r2SCAN calculations in VASP gave the maximum shift of a host atom and outward shift of the neighbours listed here for 7 point defects in crystals that contain arsenic.

```
crystal,crystal structure,defect,max. shift of a host atom (Å),mean outward shift of neighbours (Å)
Ga2AsP,P-4m2,"Ga vacancy (next to 4 P), cell of 31 atoms",0.079,-0.05
Ga5InSb4As2,P3m1,"As vacancy (next to 1 Ga and 3 In), cell of 35 atoms",0.453,-0.44
Ga2In2SbAs3,R3m,"As-on-In antisite (next to 3 As and 1 Sb), cell of 32 atoms",0.033,-0.01
AlGaIn3As5,R3m,"As vacancy (next to 1 Al and 3 In), cell of 29 atoms",0.436,-0.30
Mg4PbAs2P2,P4/mmm,"Mg-on-Pb antisite, cell of 36 atoms",0.179,-0.04
Tl3AsSe3,R3m,"Se-on-As antisite, cell of 28 atoms",0.149,0.13
GaAs,zinc blende,"Ga-on-As antisite, cell of 32 atoms",0.014,-0.01
```

At 0.453 Å, the maximum shift of a host atom of the As vacancy in Ga5InSb4As2 is the largest in the table. At 0.014 Å, that of the Ga-on-As antisite in GaAs is the smallest. Crystals with a larger maximum shift of a host atom mostly have a smaller outward shift of the neighbours.

Compare the Se-on-As antisite in Tl3AsSe3 and the As-on-In antisite in Ga2In2SbAs3: the maximum shift of a host atom of the Se-on-As antisite in Tl3AsSe3 is larger (0.149 Å against 0.033 Å), but its outward shift of the neighbours is larger (0.13 Å against -0.01 Å). The maximum shift of a host atom averages 0.307 Å among the 3 crystals that contain indium and 0.105 Å among the rest.